The table lists the maximum gap near the Fermi level and substitution energy of 6 point defects in crystals that contain hafnium, calculated with HSE06 in the unnamed plane-wave code.

```
crystal    crystal structure                      defect  max. gap near the Fermi level (eV)  substitution energy (eV)
La2MgHfO6             P2_1/c   N-doped, cell of 40 atoms                               3.112                     5.621
HfPbO3                   R3c  Al-doped, cell of 30 atoms                               2.329                    -0.496
Hf3N4                  I-43d  Ba-doped, cell of 28 atoms                               2.284                     6.422
BaHfN2                P4/nmm  Ti-doped, cell of 32 atoms                               2.250                     0.195
HfO2                P4_2/nmc  Fe-doped, cell of 48 atoms                               2.136                     8.062
HfNb3O6                  R-3  La-doped, cell of 40 atoms                               1.245                     1.882
```

The maximum gap near the Fermi level ranges from 1.245 eV for La-doped HfNb3O6 to 3.112 eV for N-doped La2MgHfO6. The substitution energy does not follow the maximum gap near the Fermi level in any clear way here. For Al-doped HfPbO3, maximum gap near the Fermi level 2.329 eV and substitution energy -0.496 eV, for Ba-doped Hf3N4, 2.284 eV and 6.422 eV: close in maximum gap near the Fermi level, clearly apart in substitution energy. Only neutral defects are considered, and atoms added or removed are exchanged with the pure elements.